## Minimum direct gap, electron affinity and ionisation energy of films with (11-20) faces

For 13 films with (11-20) faces we computed the minimum direct gap, electron affinity and ionisation energy with PBEsol in GPAW 26.7.0, and the results are collected in the table. The crystal structures were relaxed beforehand with PBE, a different method from the one used for these values.

```
crystal	crystal structure	film	minimum direct gap (eV)	electron affinity (eV)	ionisation energy (eV)
GaP(11-20)	wurtzite	3.9 Å	2.039	3.871	5.831
GeSn2C(11-20)	P3m1	7.9 Å	0.597	4.093	4.435
Si2GeC(11-20)	R3m	3.4 Å	0.976	4.230	4.868
AlB2P3(11-20)	P3m1	6.8 Å	0.750	4.758	5.401
InN(11-20)	–	7 Å, In at the surface	0.625	4.921	5.437
ZnCdO2(11-20)	P3m1	5.2 Å	1.110	4.788	5.897
AlGa2SbP2(11-20)	P3m1	6.1 Å	0.299	4.868	5.149
GaInAs2(11-20)	P3m1	6.3 Å	1.238	4.410	5.273
CsRbICl(11-20)	R3m	10.2 Å	3.534	1.649	5.184
GaIn2SbP2(11-20)	P3m1	4.3 Å	1.756	3.602	5.207
GaAlSb2(11-20)	R3m	4.4 Å	1.350	3.881	5.037
ScGaN2(11-20)	P3m1	6.8 Å	2.002	2.545	4.500
Cd2AsBr(11-20)	P3m1	6.7 Å	1.096	4.205	5.301
```

The minimum direct gap spans the range from 0.299 eV for AlGa2SbP2(11-20) to 3.534 eV for CsRbICl(11-20). Most crystals with a larger electron affinity show a smaller minimum direct gap, but this holds as a tendency rather than a rule. Compare ZnCdO2(11-20) with GeSn2C(11-20). Although ZnCdO2(11-20) has a larger electron affinity (4.788 eV versus 4.093 eV), its minimum direct gap is larger (1.110 eV versus 0.597 eV).